I ran LDA calculations in VASP 6.6.1 for 7 crystals that contain tungsten, and the table collects their elastic constant C11, maximum zone-centre phonon frequency without LO shift and mean nearest-neighbour distance. The mean atomic mass is not a calculated result. It follows from the formula.

```
crystal            C11 (GPa)  max. phonon at Γ, no LO shift (cm⁻¹)  mean atomic mass (u)  mean nearest-neighbour distance (Å)
Al5AgWMo (P4/mmm)        257                                360.64                    65                               2.6966
AlNi2W (Heusler)         270                                315.96                    82                               2.5124
WSi2 (P6_222)            470                                424.90                    80                               2.5538
WO2 (rutile)             474                                771.15                    72                               1.9575
WO3 (ReO3 type)          678                                602.85                    58                               1.8954
WN (WC type)             712                                496.32                    99                               2.1754
NbW2CN2 (P-6m2)          726                                711.76                    83                               2.1765
```

The highest elastic constant C11 in the table belongs to NbW2CN2 (726 GPa), the lowest to Al5AgWMo (257 GPa). Sorting by maximum zone-centre phonon frequency without LO shift puts the crystals roughly, but not exactly, in order of rising elastic constant C11. One exception is WO2: its maximum zone-centre phonon frequency without LO shift is higher than that of WN (771.15 cm⁻¹ against 496.32 cm⁻¹), yet its elastic constant C11 is lower (474 GPa against 712 GPa).